The table below lists electron affinity, ionisation energy and minimum direct gap for 10 films with (110) faces that contain nitrogen. These are calculated values, obtained with PBE0@PBE using GPAW. All structures used here come from an earlier relaxation with PBEsol.

```
crystal        crystal structure                     film  electron affinity (eV)  ionisation energy (eV)  minimum direct gap (eV)
In2AsN(110)                    –    9 Å, N at the surface                     4.9                     5.6                      0.7
GaIn2N3(110)                   –  11 Å, Ga at the surface                     5.1                     6.6                      1.5
In2BN3(110)                    –   11 Å, B at the surface                     5.8                     7.1                      1.6
Ga5In2N7(110)                  –  11 Å, In at the surface                     3.9                     5.8                      1.9
Al2GaN3(110)                   –   9 Å, Ga at the surface                     3.6                     5.8                      2.2
AlN(110)               rock salt                   17.2 Å                     2.7                     5.9                      3.2
GaAlN2(110)               P4/mmm                   10.3 Å                     2.9                     5.5                      3.3
GaN(110)             zinc blende                    4.8 Å                     3.7                     6.8                      3.5
Ga5B2N7(110)                   –   11 Å, B at the surface                     4.2                     7.5                      3.6
MgSiN2(110)                I-42d                    8.1 Å                     2.1                     6.6                      4.7
```

If you compare minimum direct gaps and electron affinities, the crystals with the larger minimum direct gaps mostly have the smaller electron affinities. Ga5B2N7(110) goes against this. Its minimum direct gap is larger than that of Al2GaN3(110) (3.6 eV against 2.2 eV), yet its electron affinity is larger (4.2 eV against 3.6 eV). The largest minimum direct gap in the table belongs to MgSiN2(110) (4.7 eV), and the smallest to In2AsN(110) (0.7 eV). The 4 crystals that contain indium have a mean minimum direct gap of 1.4 eV, while the rest average 3.4 eV.